Here the elastic constant C11 and estimated Vickers hardness of 6 elemental crystals are shown. Each value was calculated in the unnamed plane-wave code, with PBE as the method.

| crystal | structure | C11 (GPa) | estimated Vickers hardness (GPa) |
|---|---|---|---|
| Sn | diamond | 55 | 3.07 |
| Ge | diamond | 103 | 6.59 |
| Si | P6_3/mmc | 181 | 9.28 |
| Si | diamond | 153 | 9.41 |
| C | diamond | 1050 | 78.17 |
| C | P6_3/mmc | 1182 | 79.05 |

In general, the elastic constant C11 tends to be higher where the estimated Vickers hardness is higher. This is a tendency, not a strict rule. An exception to this tendency is formed by Si (diamond) and Si (P6_3/mmc). The estimated Vickers hardness of Si (diamond) is higher (9.41 GPa against 9.28 GPa), yet its elastic constant C11 (153 GPa) is lower than that of Si (P6_3/mmc) (181 GPa). The elastic constant C11 ranges from 55 GPa for Sn to 1182 GPa for C (P6_3/mmc).